This entry recorded the maximum shift of a host atom, defect formation energy and outward shift of the neighbours of 9 zinc vacancies. All values were calculated at the SevenNet-0 level with SevenNet 0.13.0.

| crystal | crystal structure | defect | max. shift of a host atom (Å) | defect formation energy (eV) | mean outward shift of neighbours (Å) |
|---|---|---|---|---|---|
| MgZn3F8 | Immm | Zn vacancy (site 1 of 2), cell of 35 atoms | 0.21 | 7.31 | 0.16 |
| Mg2ZnO3 | P2_1/m | Zn vacancy, cell of 23 atoms | 0.12 | 4.84 | 0.09 |
| Zn5TeC2 | P-62m | Zn vacancy (site 2 of 2), −2% biaxial strain in the (0001) plane, cell of 23 atoms | 0.41 | 1.34 | 0.08 |
| Zn2SeS | R3m | Zn vacancy (next to 3 S and 1 Se), cell of 27 atoms | 0.10 | 2.65 | 0.00 |
| Zn3Cd2Se4S | R3m | Zn vacancy (site 1 of 3), cell of 29 atoms | 0.27 | 2.73 | −0.12 |
| Zn5Se4S | R3m | Zn vacancy (site 5 of 5), cell of 29 atoms | 0.16 | 2.55 | −0.15 |
| ZnSe | I-4m2 | Zn vacancy, −1% biaxial strain in the (001) plane, cell of 31 atoms | 0.16 | 0.87 | −0.16 |
| ZnTe | wurtzite | Zn vacancy, +1% biaxial strain in the (0001) plane, cell of 35 atoms | 0.19 | 1.61 | −0.18 |
| ZnGeAsP | R3m | Zn vacancy, cell of 27 atoms | 0.32 | 2.20 | −0.29 |

The maximum shift of a host atom ranged from 0.10 Å for the Zn vacancy in Zn2SeS to 0.41 Å for the Zn vacancy in Zn5TeC2. Between the maximum shift of a host atom and the defect formation energy, the table revealed no consistent tendency.

All defects were neutral. Their energies referred to atoms exchanged with the pure elements.